## Table of minimum direct gaps for crystals of space group I4_1/amd that contain oxygen

For 16 crystals of space group I4_1/amd that contain oxygen I computed minimum direct gaps at the HSE06@PBE level in GPAW. The table gives the values. For the structures, I used those obtained earlier by relaxation with PBE. The mean atomic mass is given by the formula and was not part of the calculations.

```
crystal  minimum direct gap (eV)  mean atomic mass (u)
HfSiO4                     7.651                    45
SiO2                       8.560                    20
TaBiO4                     4.526                    76
ZrSiO4                     7.039                    31
CaWO4                      6.205                    48
SnSiO4                     3.721                    35
NaYO2                      5.803                    36
SnO2                       3.320                    50
NbBO4                      4.755                    28
NaLuO2                     5.989                    57
ZrO2                       6.093                    41
GeO2                       4.293                    35
BiNO4                      4.310                    48
MgWO4                      6.278                    45
HfO2                       6.508                    70
LiGaO2                     4.972                    27
```

The minimum direct gap and the mean atomic mass do not appear to be related in any clear way here.